Using the unnamed code at the r2SCAN level, the distance to the site's neighbours and gap between filled and empty levels were obtained for 9 point defects in crystals that contain zirconium. They are listed below.

| crystal | crystal structure | defect | mean distance to neighbours (Å) | gap between filled and empty levels (eV) |
|---|---|---|---|---|
| ZrHfSiGeO8 | I-4 | Nb-doped, cell of 48 atoms | 2.185 | 1.376 |
| ZrTiO4 | C2/m | V-doped, cell of 36 atoms | 1.922 | 1.334 |
| ZrO2 | I4_1/amd | P-doped, cell of 30 atoms | 2.524 | 1.210 |
| ZrHf3O8 | P2/m | F-doped, cell of 24 atoms | 2.273 | 0.607 |
| ScZrAgSe4 | Imma | Al-doped, cell of 28 atoms | 2.589 | 0.560 |
| ZrSiO4 | I4_1/amd | Y-doped, cell of 48 atoms | 2.311 | 0.000 |
| BaZrO3 | cubic perovskite | H-doped, cell of 40 atoms | 2.184 | 0.000 |
| ZrSO | P4/nmm | Sc-doped, cell of 24 atoms | 2.167 | 0.000 |
| Zr3Ni3Sb4 | I-43d | Ir-doped, cell of 40 atoms | 2.720 | 0.000 |

Of all the entries, Ir-doped Zr3Ni3Sb4 has the largest distance to the site's neighbours, at 2.720 Å. The smallest is that of V-doped ZrTiO4, at 1.922 Å. Across this table, the gap between filled and empty levels gives no clear guide to the distance to the site's neighbours.